Crystals of two elements: effective electron mass, median optical transition energy, effective hole mass and extinction coefficient at 193 nm

Each row of the table is one of 9 crystals of two elements, and the columns give its effective electron mass, median optical transition energy, effective hole mass and extinction coefficient at 193 nm. The numbers were calculated in VASP 6.6.1 with HSE06.

| crystal | structure | electron mass (mₑ) | median optical transition energy (eV) | hole mass (mₑ) | extinction coefficient at 193 nm |
|---|---|---|---|---|---|
| Ta2O5 | C2/m | 0.7 | 9.6 | 1.25 | 0.580 |
| BeO | P4_2/mnm | 0.6 | 16.5 | 1.12 | 0.000 |
| CaF2 | fluorite | 0.6 | 15.6 | 1.98 | 0.000 |
| Mg2C3 | Pnnm | 0.4 | 6.0 | 1.17 | 1.555 |
| SiC | zinc blende | 0.3 | 8.8 | 0.46 | 0.540 |
| In2S3 | Cc | 0.2 | 6.9 | 1.03 | 1.544 |
| MgSe | zinc blende | 0.2 | 7.4 | 0.53 | 1.688 |
| GaN | zinc blende | 0.2 | 9.5 | 0.41 | 0.386 |
| GaAs | wurtzite | 0.1 | 4.7 | 0.16 | 2.917 |

Across the table, a higher median optical transition energy tends to go with a lower extinction coefficient at 193 nm. Ta2O5 and SiC go against this tendency. Ta2O5 has the higher median optical transition energy of the two (9.6 eV against 8.8 eV), yet its extinction coefficient at 193 nm (0.580) is higher than that of SiC (0.540).